Using VASP with LDA, we computed mean nearest-neighbour distance and density of states near the Fermi level for 13 crystals that contain nitrogen. The values follow.

```json
[
  {"crystal": "Zr2CN (Pnnm)", "mean nearest-neighbour distance (Å)": 2.288, "DOS within 0.2 eV of the Fermi level (states/eV per atom)": 0.4},
  {"crystal": "Ti4Nb2CN (P-3m1)", "mean nearest-neighbour distance (Å)": 2.275, "DOS within 0.2 eV of the Fermi level (states/eV per atom)": 0.9},
  {"crystal": "Hf3CN2 (P-3m1)", "mean nearest-neighbour distance (Å)": 2.238, "DOS within 0.2 eV of the Fermi level (states/eV per atom)": 0.3},
  {"crystal": "Zr2HfN3 (I4/mmm)", "mean nearest-neighbour distance (Å)": 2.232, "DOS within 0.2 eV of the Fermi level (states/eV per atom)": 0.3},
  {"crystal": "Hf2Nb3N5 (P-6m2)", "mean nearest-neighbour distance (Å)": 2.212, "DOS within 0.2 eV of the Fermi level (states/eV per atom)": 0.3},
  {"crystal": "NbN (WC type)", "mean nearest-neighbour distance (Å)": 2.205, "DOS within 0.2 eV of the Fermi level (states/eV per atom)": 0.1},
  {"crystal": "ZrTaNb2N4 (P3m1)", "mean nearest-neighbour distance (Å)": 2.184, "DOS within 0.2 eV of the Fermi level (states/eV per atom)": 0.2},
  {"crystal": "ZrHfW2N2 (P4mm)", "mean nearest-neighbour distance (Å)": 2.173, "DOS within 0.2 eV of the Fermi level (states/eV per atom)": 0.7},
  {"crystal": "Nb6CN2 (P312)", "mean nearest-neighbour distance (Å)": 2.154, "DOS within 0.2 eV of the Fermi level (states/eV per atom)": 0.3},
  {"crystal": "Nb4N3 (I4/mmm)", "mean nearest-neighbour distance (Å)": 2.145, "DOS within 0.2 eV of the Fermi level (states/eV per atom)": 0.4},
  {"crystal": "Ta2N (I4_1/amd)", "mean nearest-neighbour distance (Å)": 2.135, "DOS within 0.2 eV of the Fermi level (states/eV per atom)": 0.4},
  {"crystal": "Hf2Ti3CN4 (C2/m)", "mean nearest-neighbour distance (Å)": 2.133, "DOS within 0.2 eV of the Fermi level (states/eV per atom)": 0.4},
  {"crystal": "CrWMo2N4 (P-3m1)", "mean nearest-neighbour distance (Å)": 2.102, "DOS within 0.2 eV of the Fermi level (states/eV per atom)": 0.5}
]
```

Zr2CN shows the largest mean nearest-neighbour distance here (2.288 Å), while CrWMo2N4 shows the smallest (2.102 Å). No clear link between the density of states near the Fermi level and the mean nearest-neighbour distance appears here.